**Table of mean nearest-neighbour distance and density of states near the Fermi level for crystals of space group Cmmm**

The table below lists the mean nearest-neighbour distance and density of states near the Fermi level of 6 crystals of space group Cmmm. I calculated all values with LDA in VASP 6.6.1.

| crystal | mean nearest-neighbour distance (Å) | DOS within 0.2 eV of the Fermi level (states/eV per atom) |
|---|---|---|
| Nb2S5 | 2.36 | 0.57 |
| In3Ni2Pd | 2.61 | 0.47 |
| Ta4Si3Ge | 2.57 | 0.42 |
| BaCu3O4 | 2.00 | 0.38 |
| AlRe2B2 | 2.11 | 0.30 |
| AuBiH4 | 1.85 | 0.26 |

As a tendency, the density of states near the Fermi level and the mean nearest-neighbour distance rise together in this table. Compare Nb2S5 with In3Ni2Pd. Although Nb2S5 has the higher density of states near the Fermi level, 0.57 states/eV per atom against 0.47 states/eV per atom, its mean nearest-neighbour distance of 2.36 Å is smaller than that of In3Ni2Pd, 2.61 Å.